Calculated minimum direct gaps of crystals that contain aluminium

The table lists minimum direct gaps for 8 crystals that contain aluminium, calculated with PBE+D3(BJ) in CP2K. A prior relaxation with PBE supplies the structures used here. The mean atomic mass is not a calculated result. It follows from the formula.

```
crystal          mean atomic mass (u)  minimum direct gap (eV)
GaAl3N4 (Pm)                     25.8                    3.440
Al4GaP5 (R3m)                    33.3                    2.067
Al5InP6 (Cm)                     36.3                    1.910
AlInO3 (R3c)                     38.0                    2.253
LaLuAl2O6 (R32)                  46.4                    5.156
Al4GaAs5 (R3m)                   55.2                    1.133
AlInAsP (R3m)                    61.9                    0.605
AlIn4P5 (I-4)                    64.1                    0.892
```

Crystals with a higher mean atomic mass tend to have a smaller minimum direct gap. Exceptions exist, among them LaLuAl2O6 and Al4GaP5. The mean atomic mass of LaLuAl2O6 is higher (46.4 u versus 33.3 u), while its minimum direct gap is larger (5.156 eV versus 2.067 eV). Averaged over the 4 crystals that contain phosphorus, the minimum direct gap is 1.369 eV. The others average 2.995 eV. At the top in minimum direct gap stands LaLuAl2O6 with 5.156 eV, at the bottom AlInAsP with 0.605 eV.